# Table of maximum shift of a host atom, defect formation energy and maximum atomic spin moment: point defects in crystals that contain vanadium

This table collects 10 point defects in crystals that contain vanadium. Their maximum shift of a host atom, defect formation energy and maximum atomic spin moment were calculated with VASP 6.6.1 at the PBE level.

```
crystal,crystal structure,defect,max. shift of a host atom (Å),defect formation energy (eV),max. spin moment of an atom (μB)
TaNbVN3,P3m1,"Ta vacancy, cell of 23 atoms",0.114,3.542,0.102
HfVH4,R-3m,"V vacancy, cell of 23 atoms",0.076,0.971,0.479
Rb4VS4,P-43m,"S interstitial, cell of 37 atoms",1.143,0.358,0.834
LuVO4,I4_1/a,"H interstitial, cell of 25 atoms",0.272,0.782,0.864
NbVO5,Cm,"O vacancy (next to 2 Nb and 1 V), cell of 27 atoms",2.467,2.894,0.887
VCoSi,half-Heusler,"V-on-Co antisite, cell of 24 atoms",0.077,4.149,1.051
V4GeS8,F-43m,"S vacancy (4-fold site), cell of 25 atoms",0.326,1.608,1.122
Hf2TiVO8,P2/m,"O vacancy (next to 1 Hf and 2 V), cell of 23 atoms",0.316,4.091,1.611
MgVPBr,P4/mmm,"V-on-Mg antisite, cell of 32 atoms",0.096,1.083,2.602
VF2,P4_2/mnm,"H interstitial, cell of 25 atoms",0.322,1.111,2.687
```

Of all entries, the V vacancy in HfVH4 has the smallest maximum shift of a host atom and the O vacancy in NbVO5 the largest, at 0.076 Å and 2.467 Å respectively. We see no clear connection between maximum atomic spin moment and maximum shift of a host atom across these crystals. The 3 crystals that contain oxygen have a mean maximum shift of a host atom of 1.018 Å. The others average 0.308 Å. These are neutral defects, and the energies assume atoms are exchanged with the pure elements.